I calculated the density and volume per atom of 9 crystals of space group Pmm2 with r2SCAN in GPAW 26.7.0, and the table below lists the results.

| crystal | density (g/cm³) | volume per atom (Å³) |
|---|---|---|
| TaNb7N8 | 9.2 | 10.62 |
| NbVNi6 | 8.9 | 11.51 |
| TaNb3Co12 | 10.3 | 11.73 |
| ScNbPb2O6 | 7.7 | 13.91 |
| Cu5AgSn2 | 9.2 | 14.98 |
| Zr2HfTiSi4 | 6.3 | 17.27 |
| Na3Sb | 2.8 | 28.35 |
| GaIn3SbAs3 | 5.5 | 28.50 |
| KInTeS | 3.6 | 36.63 |

There is a tendency for the density to be lower in crystals whose volume per atom is larger, but it does not hold for every pair. TaNb3Co12 does not fit this: its volume per atom is larger than that of TaNb7N8 (11.73 Å³ against 10.62 Å³), yet its density is higher (10.3 g/cm³ against 9.2 g/cm³). TaNb3Co12 has the larger volume per atom of the two and is still denser than TaNb7N8. The reason is that its atoms are heavier on average: 72.93 u against 58.96 u. KInTeS has the largest volume per atom in the table, 36.63 Å³, and TaNb7N8 the smallest, 10.62 Å³. I get a mean volume per atom of 11.94 Å³ for the 4 crystals that contain niobium and 25.15 Å³ for the remaining ones.